Minimum direct gaps computed for crystals that contain germanium

What follows are calculated minimum direct gaps for 12 crystals that contain germanium. I did the calculations in VASP at the G0W0@r2SCAN level. The atomic positions and cells were taken from a prior r2SCAN relaxation. The column with the mean atomic mass is taken from the formula, not from the calculations.

```
crystal	structure	minimum direct gap (eV)	mean atomic mass (u)
Li2GeF6	P321	11.7	22.28
Si3GeO8	Pmmm	7.2	23.74
ZnGeO3	R-3	5.0	37.20
Si2GeSn3N8	Cm	2.3	42.64
Cu4SiGeS6	P1	1.2	45.60
GeSn3O8	Pmmm	2.9	46.40
Ba2ZrGeO6	Fm-3m	5.8	53.45
TiNiGe	half-Heusler	1.9	59.73
Ag4SiGeS6	P1	2.0	60.38
Hf3GeO8	Cmmm	2.8	61.34
Hf2GeN4	P-3m1	1.4	69.38
ZnGeAs2	I-42d	1.1	71.96
```

There is a loose tendency for crystals with a higher mean atomic mass to have a smaller minimum direct gap. I'd point out Hf3GeO8 and Cu4SiGeS6 as a counterexample. Hf3GeO8 has a mean atomic mass of 61.34 u and Cu4SiGeS6 one of 45.60 u, while their minimum direct gaps are 2.8 eV and 1.2 eV, so the minimum direct gap of Hf3GeO8 is larger.